None of the numbers in this table were measured. They are the minimum direct gaps of 11 crystals of space group Imm2, computed with r2SCAN+D3(BJ) in GPAW. The crystal structures used here had been relaxed beforehand with a different method, r2SCAN. The mean atomic mass was not computed in the calculations but derived from the formula.

```
crystal    mean atomic mass (u)  minimum direct gap (eV)
Ga5As3P2                     64                    1.517
Ga2SeS2                      57                    1.266
Ga2Te3                      104                    0.757
AlGa2As2P                    58                    1.653
Al5As3P2                     42                    1.803
Al2SeS2                      39                    1.655
In2SeS2                      75                    0.726
Ga2S3                        47                    2.095
Mg2Zn3O5                     32                    1.950
Cd2HgTe2S                   119                    0.511
Ga2Se3                       75                    1.188
```

Crystals with a higher mean atomic mass tend to have a smaller minimum direct gap. One exception is Ga2S3. Its mean atomic mass of 47 u is higher than the 39 u of Al2SeS2, but its minimum direct gap, at 2.095 eV, is larger than that of Al2SeS2, at 1.655 eV. In the series Ga2S3 2.095 eV, Ga2Se3 1.188 eV, Ga2Te3 0.757 eV, only one element changes, moving down a group of the periodic table, and the minimum direct gap falls at every step.